Computed density of states near the Fermi level and defect formation energy of point defects in crystals that contain sodium

For 8 point defects in crystals that contain sodium, PBEsol calculations in Quantum ESPRESSO yield the density of states near the Fermi level and defect formation energy shown in the table.

| crystal | crystal structure | defect | DOS within 0.4 eV of the Fermi level (states/eV per atom) | defect formation energy (eV) |
|---|---|---|---|---|
| Ba3NaN | P6_3/mmc | B interstitial, cell of 31 atoms | 0.83 | 0.7 |
| NaScCdHg | P4mm | Sc-on-Cd antisite, cell of 32 atoms | 0.75 | 0.8 |
| NaLaNi4Si2 | P-6m2 | Ni vacancy (site 2 of 2), cell of 31 atoms | 0.64 | 0.7 |
| Na2Mn2CS | P4mm | C-on-S antisite, cell of 24 atoms | 0.63 | 1.9 |
| NaBi3 | P6_3/mmc | Bi vacancy, cell of 23 atoms | 0.46 | 0.4 |
| NaBi | P4/mmm | Bi interstitial, cell of 33 atoms | 0.39 | 2.0 |
| Na2BrN | P-6m2 | Na vacancy (next to 6 Br), cell of 31 atoms | 0.33 | 0.8 |
| NaAlSi | P4/nmm | H interstitial, +0.75% biaxial strain in the (001) plane, cell of 25 atoms | 0.18 | 0.4 |

In this set the density of states near the Fermi level does not follow the defect formation energy in any clear way. The B interstitial in Ba3NaN tops the table in density of states near the Fermi level with 0.83 states/eV per atom. The H interstitial in NaAlSi sits at the bottom with 0.18 states/eV per atom. All defects are neutral, and their energies refer to atoms exchanged with the pure elements.